Band gap and net spin moment per atom in crystals that contain nitrogen

With rVV10 in VASP 6.6.1, we calculate the band gap and net spin moment per atom of 10 crystals that contain nitrogen and list them below. We obtain the mean atomic mass from the formula alone, not from the calculations.

```json
[
  {"crystal": "VBN2", "structure": "P-6m2", "band gap (eV)": 0.000, "mean atomic mass (u)": 22.44, "net moment per atom (μB)": 0.40},
  {"crystal": "CrBN2", "structure": "P-6m2", "band gap (eV)": 0.000, "mean atomic mass (u)": 22.71, "net moment per atom (μB)": 0.27},
  {"crystal": "TiAl3N4", "structure": "P-43m", "band gap (eV)": 0.000, "mean atomic mass (u)": 23.11, "net moment per atom (μB)": 0.09},
  {"crystal": "HfVN2", "structure": "R3m", "band gap (eV)": 0.000, "mean atomic mass (u)": 64.36, "net moment per atom (μB)": 0.34},
  {"crystal": "MnBrN", "structure": "P-6m2", "band gap (eV)": 0.000, "mean atomic mass (u)": 49.62, "net moment per atom (μB)": 1.33},
  {"crystal": "CoC2S2N2", "structure": "C2/m", "band gap (eV)": 0.000, "mean atomic mass (u)": 25.01, "net moment per atom (μB)": 0.14},
  {"crystal": "FeC2S2N2", "structure": "P-1", "band gap (eV)": 0.335, "mean atomic mass (u)": 24.57, "net moment per atom (μB)": 0.00},
  {"crystal": "Fe2As2Br3N3", "structure": "P1", "band gap (eV)": 0.366, "mean atomic mass (u)": 54.33, "net moment per atom (μB)": 0.00},
  {"crystal": "CuH12C4N20Cl2", "structure": "P4nc", "band gap (eV)": 0.706, "mean atomic mass (u)": 12.17, "net moment per atom (μB)": 0.03},
  {"crystal": "CuH12C4N20F2", "structure": "P4nc", "band gap (eV)": 0.901, "mean atomic mass (u)": 11.33, "net moment per atom (μB)": 0.03}
]
```

Crystals with a larger net spin moment per atom mostly have a smaller band gap. CuH12C4N20Cl2 and FeC2S2N2 break the tendency. The net spin moment per atom is larger for CuH12C4N20Cl2 (0.03 μB, against 0.00 μB), while the band gap is larger for CuH12C4N20Cl2 (0.706 eV, against 0.335 eV).